For 9 crystals of space group P-3m1 that contain tellurium, we calculated the density and lattice parameter a with LDA, using CP2K, and the results are collected in the table below.

```
crystal      density (g/cm³)  a (Å)
ScInGe2Te5               6.3  4.081
Ge2Sb2Te5                6.6  4.217
SbTe                     6.7  4.293
InGe2BiTe5               7.1  4.198
In2GeBi2Te7              7.4  4.274
FeTe2                    7.7  3.696
Mo2Te3Se                 7.7  3.452
BiTe                     8.4  4.404
FeNiTe2                  9.0  3.890
```

Within this table, the density and the lattice parameter a show no clear relation to each other. The 3 crystals that contain bismuth have a mean lattice parameter a of 4.292 Å, while the others average 3.938 Å. Of all the entries, BiTe reaches the largest lattice parameter a, 4.404 Å, whereas Mo2Te3Se shows the smallest, 3.452 Å.